A table of change in volume per atom and distance to the site's neighbours for point defects in crystals that contain niobium

This table brings together 18 point defects in crystals that contain niobium and their change in volume per atom and distance to the site's neighbours. The numbers come from PBEsol calculations run in the unnamed code.

```
crystal    crystal structure                      defect  change in volume (%)  mean distance to neighbours (Å)
NbAl3                 I4/mmm                    6.67% In                  1.91                            2.876
TiNbSi4                 F222  Zr-doped, cell of 36 atoms                  1.32                            2.875
Nb3Pt                  Pm-3n                    12.5% Ni                 -0.59                            2.826
NbGa3                 I4/mmm                    11.1% Mo                 -0.50                            2.793
NbS                NiAs type  Te-doped, cell of 36 atoms                  2.45                            2.732
TaNbP2                    Pc  Te-doped, cell of 32 atoms                  2.01                            2.654
Nb3P2C                   R32  As-doped, cell of 24 atoms                  0.91                            2.525
NbSnS2              P6_3/mmc   P-doped, cell of 32 atoms                  0.27                            2.472
TaNbC2                  R-3m  Si-doped, cell of 28 atoms                  3.54                            2.421
LiNbO2              P6_3/mmc                    6.25% Se                  6.20                            2.384
NbC                rock salt                     12.5% N                 -0.42                            2.270
Nb4CN                 P2_1/m                    12.5% Hf                  1.58                            2.238
TiNb2N3                 Cmcm                      25% Hf                  1.65                            2.208
TaNbN2                    Cm   W-doped, cell of 32 atoms                 -0.41                            2.190
Mg3Nb6O11              P-3m1  Zr-doped, cell of 40 atoms                  0.63                            2.153
LiNbO3                   R3c  Ga-doped, cell of 40 atoms                  0.77                            2.026
NbB2                  P6/mmm                    2.78% Al                  2.13                            1.992
ScNbO4                  P2/c                       25% V                 -2.23                            1.910
```

The distance to the site's neighbours ranges from 1.910 Å for ScNbO4 with 25% V up to 2.876 Å for NbAl3 with 6.67% In. We looked for a connection between the distance to the site's neighbours and the change in volume per atom in these data, but there is no clear one. Taking the 4 crystals that contain oxygen on their own, their distance to the site's neighbours averages 2.118 Å. For the remaining crystals the mean is 2.505 Å.